**Calculated change in volume per atom, distance to the site's neighbours and density of states near the Fermi level of point defects in crystals that contain aluminium**

The change in volume per atom, distance to the site's neighbours and density of states near the Fermi level of 6 point defects in crystals that contain aluminium were calculated with PBEsol in VASP and are tabulated below.

| crystal | crystal structure | defect | change in volume (%) | mean distance to neighbours (Å) | DOS within 0.4 eV of the Fermi level (states/eV per atom) |
|---|---|---|---|---|---|
| Al2CuSiN4 | P-6m2 | Li-doped, cell of 32 atoms | -1.1 | 1.827 | 0.19 |
| YAl2Ge2 | P-3m1 | Si-doped, cell of 30 atoms | -0.3 | 2.498 | 0.31 |
| Al3Co | Cu3Au type | Pb-doped, cell of 32 atoms | 3.2 | 2.807 | 0.46 |
| NbAl12 | Im-3 | Zn-doped, cell of 26 atoms | -0.4 | 2.840 | 0.48 |
| ZrHf2Al | Pmm2 | 25% Ti | 0.5 | 3.068 | 0.98 |
| Al6Ag | C2/m | 8.33% Pb | 8.5 | 3.105 | 0.36 |

- Crystals with a higher density of states near the Fermi level generally have a larger distance to the site's neighbours.
- Although the density of states near the Fermi level of Zn-doped NbAl12 is higher than that of Al6Ag with 8.33% Pb (0.48 states/eV per atom against 0.36 states/eV per atom), its distance to the site's neighbours is smaller (2.840 Å against 3.105 Å).
- Of the crystals listed, ZrHf2Al with 25% Ti has the highest density of states near the Fermi level (0.98 states/eV per atom) and Li-doped Al2CuSiN4 the lowest density of states near the Fermi level (0.19 states/eV per atom).